# Crystals with the rutile structure: volume per atom and lattice parameter c

For this exercise we computed the volume per atom and lattice parameter c of 8 crystals with the rutile structure with WC, using GPAW, and collected the results in the following table.

```
crystal  volume per atom (Å³)   c (Å)
RuO2                   10.265  3.0905
IrO2                   10.510  3.1545
SnO2                   12.120  3.2071
HfO2                   12.542  3.2158
PbO2                   14.110  3.4027
SiS2                   17.257  3.3350
CaCl2                  27.886  4.1452
CaI2                   41.289  4.6113
```

Of all the crystals here, CaI2 has the largest lattice parameter c (4.6113 Å), while RuO2 has the smallest (3.0905 Å). On the whole, the volume per atom rises along with the lattice parameter c: where the lattice parameter c is larger, the volume per atom is usually larger too. Contrary to this tendency, PbO2 has a larger lattice parameter c than SiS2 (3.4027 Å against 3.3350 Å), while its volume per atom is smaller (14.110 Å³ against 17.257 Å³). Averaged over the 5 crystals that contain oxygen, the lattice parameter c comes to 3.2141 Å, compared with 4.0305 Å for the rest of the table.